### Computed values for films that contain tellurium: ionisation energy and band gap

What follows is a table of 6 films that contain tellurium. The ionisation energy and band gap given for each were calculated in VASP with PBEsol+D3(BJ). All crystal structures were first relaxed with a different method, namely PBEsol, and then used in these calculations.

| crystal | crystal structure | film | ionisation energy (eV) | band gap (eV) |
|---|---|---|---|---|
| LaBiTeO2(101) | – | 8 Å, La at the surface | 2.41 | 1.204 |
| Bi2TeO2(101) | – | 8 Å, Bi at the surface | 4.14 | 0.955 |
| Na2Li2TeSe(11-20) | R3m | 11.8 Å | 4.60 | 2.236 |
| CaTe(001) | rock salt | 12.6 Å | 4.69 | 1.579 |
| LiTeH(110) | Pmc2_1 | 11.2 Å | 4.97 | 2.222 |
| Zn2TeS(11-20) | P3m1 | 4.0 Å | 5.88 | 2.935 |

Crystals with a higher ionisation energy tend to have a larger band gap as well, though the rule is not without exceptions. One departure from the rule is found in Bi2TeO2(101), whose ionisation energy of 4.14 eV is higher than the 2.41 eV of LaBiTeO2(101), while its band gap of 0.955 eV is smaller than the 1.204 eV of LaBiTeO2(101).